Calculated density of states near the Fermi level and work function for films that contain platinum

The density of states near the Fermi level and work function given here for 14 films that contain platinum are results of r2SCAN calculations carried out with the unnamed plane-wave code. Structures relaxed beforehand with PBE were used.

```json
[
  {"crystal": "Hf4CdPt(100)", "crystal structure": "–", "film": "12 Å, Hf at the surface", "DOS within 0.2 eV of the Fermi level (states/eV per atom)": 0.959, "work function (eV)": 4.250},
  {"crystal": "PtSb2(10-10)", "crystal structure": "P-3m1", "film": "6.9 Å", "DOS within 0.2 eV of the Fermi level (states/eV per atom)": 0.617, "work function (eV)": 4.632},
  {"crystal": "Fe3CoNiPt(010)", "crystal structure": "Amm2", "film": "7.4 Å", "DOS within 0.2 eV of the Fermi level (states/eV per atom)": 0.858, "work function (eV)": 4.648},
  {"crystal": "Pd4Pt2Si2Ge(110)", "crystal structure": "Amm2", "film": "5.2 Å", "DOS within 0.2 eV of the Fermi level (states/eV per atom)": 0.413, "work function (eV)": 4.711},
  {"crystal": "NiPtSi2(010)", "crystal structure": "Pmc2_1", "film": "5.9 Å", "DOS within 0.2 eV of the Fermi level (states/eV per atom)": 0.625, "work function (eV)": 4.774},
  {"crystal": "Ni2Cu5Pt7(11-20)", "crystal structure": "–", "film": "10 Å, Ni at the surface", "DOS within 0.2 eV of the Fermi level (states/eV per atom)": 0.653, "work function (eV)": 4.779},
  {"crystal": "Al5NiPt2Ru2(110)", "crystal structure": "P4mm", "film": "6.5 Å", "DOS within 0.2 eV of the Fermi level (states/eV per atom)": 0.421, "work function (eV)": 4.779},
  {"crystal": "FeHgPt2(110)", "crystal structure": "P4/mmm", "film": "6.1 Å", "DOS within 0.2 eV of the Fermi level (states/eV per atom)": 0.606, "work function (eV)": 4.821},
  {"crystal": "ZnAgPt2(110)", "crystal structure": "P4/mmm", "film": "8.1 Å", "DOS within 0.2 eV of the Fermi level (states/eV per atom)": 0.424, "work function (eV)": 4.838},
  {"crystal": "Ni3Pt(110)", "crystal structure": "C2/m", "film": "8.8 Å", "DOS within 0.2 eV of the Fermi level (states/eV per atom)": 0.899, "work function (eV)": 4.880},
  {"crystal": "Fe2CoPt(010)", "crystal structure": "Immm", "film": "8.5 Å", "DOS within 0.2 eV of the Fermi level (states/eV per atom)": 0.699, "work function (eV)": 4.911},
  {"crystal": "PtSn3Te8(10-10)", "crystal structure": "P-3m1", "film": "7.4 Å", "DOS within 0.2 eV of the Fermi level (states/eV per atom)": 0.335, "work function (eV)": 4.950},
  {"crystal": "Fe2Ni9Pt(0001)", "crystal structure": "P-3m1", "film": "6.2 Å", "DOS within 0.2 eV of the Fermi level (states/eV per atom)": 0.717, "work function (eV)": 5.043},
  {"crystal": "MnPt3(111)", "crystal structure": "Cu3Au type", "film": "6.8 Å", "DOS within 0.2 eV of the Fermi level (states/eV per atom)": 0.829, "work function (eV)": 5.177}
]
```

The largest work function in the table is found for MnPt3(111) (5.177 eV), the smallest for Hf4CdPt(100) (4.250 eV). The work function and the density of states near the Fermi level do not appear to be related in any clear way here.